Volume per atom, formation energy, net spin moment per atom and band gap on the k-point mesh, computed for crystals of space group P-1

Below you'll find the volume per atom, formation energy, net spin moment per atom and band gap on the k-point mesh of 11 crystals of space group P-1. Everything was calculated in VASP at the PBE+U level. A gap below 0.1 eV counts as zero.

```
crystal,volume per atom (Å³),formation energy (eV/atom),net moment per atom (μB),gap on the k-point mesh (eV)
V2MnNiO6,10.20,-2.079,0.300,0.83
NaV4Mn3O12,10.50,-2.314,0.900,0.00
CrNi4Ag5O10,11.35,-0.896,0.450,0.00
Mg7FeGe4O16,11.35,-2.623,0.143,2.37
Eu2Mg7F18,12.24,-3.884,0.519,3.21
NaLiFeF5,12.87,-2.928,0.000,3.75
Sr2VSbO6,12.98,-2.733,0.000,2.02
VCd3RhO6,13.19,-1.531,0.182,0.00
ZnFeF5,13.76,-2.607,0.000,3.43
K2Fe2Sn2O7,19.13,-1.769,0.000,2.45
Rb4Mn3O6,20.98,-1.775,0.000,0.29
```

Formation energy and band gap on the k-point mesh mostly pull in opposite directions in this table. One exception is K2Fe2Sn2O7 against NaV4Mn3O12: K2Fe2Sn2O7 has the higher formation energy (−1.769 eV/atom versus −2.314 eV/atom), but its band gap on the k-point mesh is larger, 2.45 eV versus 0.00 eV.